# Density, Poisson's ratio and bulk modulus for a set of crystals that contain lutetium

The table below lists the density, Poisson's ratio and bulk modulus of 15 crystals that contain lutetium. All values were calculated with PET-OMat-S in UPET 0.3.1.

```
crystal              density (g/cm³)  Poisson's ratio  bulk modulus (GPa)
LuSc4N5 (I4/m)                 5.916           0.1888               187.9
CsLuS2 (R-3m)                  5.488           0.2516                43.4
CsLu2AsC (P4mm)                5.778           0.2865                29.2
LuScC3N6 (Cm)                  4.390           0.2988               110.1
Lu2NiSi3 (P-6m2)               7.804           0.3022                98.6
CsLuScAsC (P4_2mc)             4.661           0.3102                26.6
Lu2VAsO8 (I-4m2)               6.452           0.3148               136.6
Lu2Fe3NiB4C2 (C222)            8.325           0.3217               179.9
LuYV2O8 (I-4)                  5.757           0.3256               144.2
LuV2BiO8 (I-4)                 6.875           0.3322               138.1
TbLuTe2 (R-3m)                 8.573           0.3404                62.1
LuScGaAu (F-43m)               9.695           0.3504                84.2
LuVHg (I4mm)                  11.018           0.3517                73.0
LuScBiP (P2_1/m)               7.993           0.3551                70.5
LuGa2Ni2 (I4/mmm)              9.046           0.3881               111.4
```

Looking down the table, one sees that the density mostly follows the Poisson's ratio: crystals with a higher Poisson's ratio usually have a higher density. CsLuScAsC is an exception to this trend: its Poisson's ratio is higher than that of LuSc4N5 (0.3102 against 0.1888), yet its density is lower (4.661 g/cm³ against 5.916 g/cm³).

LuYV2O8 and Lu2NiSi3 are likewise an exception, since LuYV2O8 has the higher Poisson's ratio, 0.3256 compared with 0.3022, but a density that is lower: 5.757 g/cm³ compared with 7.804 g/cm³. At the two ends of the range in density are LuVHg, with 11.018 g/cm³, and LuScC3N6, with 4.390 g/cm³. If the table is split into the 3 crystals that contain caesium and the others, the mean density is 5.309 g/cm³ for the first group and 7.654 g/cm³ for the second. The Poisson's ratio hardly distinguishes LuVHg (0.3517) from LuScBiP (0.3551), but the density does: 11.018 g/cm³ against 7.993 g/cm³.